For 9 crystals that contain oxygen, the maximum atomic spin moment, formation energy and band gap were calculated with r2SCAN in VASP 6.6.1 and are given below. The mean atomic mass is not a result of the calculations. It follows from the formula.

| crystal | mean atomic mass (u) | max. spin moment of an atom (μB) | formation energy (eV/atom) | band gap (eV) |
|---|---|---|---|---|
| La2AlFeO6 (Fm-3m) | 45.66 | 4.1 | −3.2074 | 1.4 |
| Sr2MnWO6 (Fm-3m) | 51.00 | 4.4 | −2.7941 | 0.4 |
| HfTiNbMoO8 (P2) | 45.27 | 2.3 | −3.0080 | 0.3 |
| HfTiMo2O8 (P2/m) | 45.52 | 1.7 | −2.7920 | 0.0 |
| Sr2TiRuO6 (Fm-3m) | 42.02 | 1.4 | −2.8060 | 0.0 |
| VAlO3 (cubic perovskite) | 25.18 | 2.2 | −2.2210 | 0.0 |
| Sr2CoWO6 (Fm-3m) | 51.40 | 2.7 | −2.6216 | 0.0 |
| Co2GeO4 (spinel) | 36.36 | 2.7 | −1.4563 | 0.0 |
| SrMnInO4 (I4mm) | 45.91 | 3.6 | −2.1426 | 0.0 |

- Across the table, the band gap largely falls as the formation energy rises.
- Sr2MnWO6 and HfTiNbMoO8 do not follow this: Sr2MnWO6 has the higher formation energy (−2.7941 eV/atom against −3.0080 eV/atom), but its band gap is larger (0.4 eV against 0.3 eV).
- The 3 crystals that contain titanium have a mean formation energy of −2.8687 eV/atom. For the others, the mean is −2.4072 eV/atom.